Calculated minimum direct gap, ionisation energy and electron affinity of films with (010) faces

For 11 films with (010) faces, the minimum direct gap, ionisation energy and electron affinity were calculated in Quantum ESPRESSO at the PBEsol level and are listed in the table. Before these calculations, all structures had been relaxed with PBE.

```
crystal,crystal structure,film,minimum direct gap (eV),ionisation energy (eV),electron affinity (eV)
ZrO2(010),P2_1/c,13.1 Å,2.1,3.7,1.586
RbAlO2(010),Pna2_1,8.0 Å,2.8,4.6,1.846
PbCO3(010),Pnma,10.5 Å,3.4,6.8,3.390
ZrHfO4(010),–,"10 Å, O at the surface",3.4,7.1,3.714
Al3SbAsP(010),Imm2,8.2 Å,1.0,5.0,4.296
Cd3Te2Se(010),Imm2,13.8 Å,1.0,5.4,4.372
Nb2Se3(010),P2_1/m,5.2 Å,0.3,4.8,4.480
Ta2O5(010),Cmmm,19.7 Å,1.9,5.7,4.759
SiGeO4(010),Cmmm,15.5 Å,2.1,7.7,5.697
ZrGeO4(010),Cmmm,16.9 Å,0.9,7.2,6.277
TiSiO4(010),Cmmm,9.5 Å,0.6,7.4,6.821
```

Sorting by minimum direct gap roughly reverses the order by electron affinity: a larger minimum direct gap mostly goes with a smaller electron affinity. ZrHfO4(010) and ZrO2(010) break the pattern. ZrHfO4(010) has the larger minimum direct gap, 3.4 eV to 2.1 eV, but its electron affinity is larger, 3.714 eV to 1.586 eV. Among the 8 crystals that contain oxygen, the minimum direct gap averages 2.1 eV. The other crystals average 0.8 eV.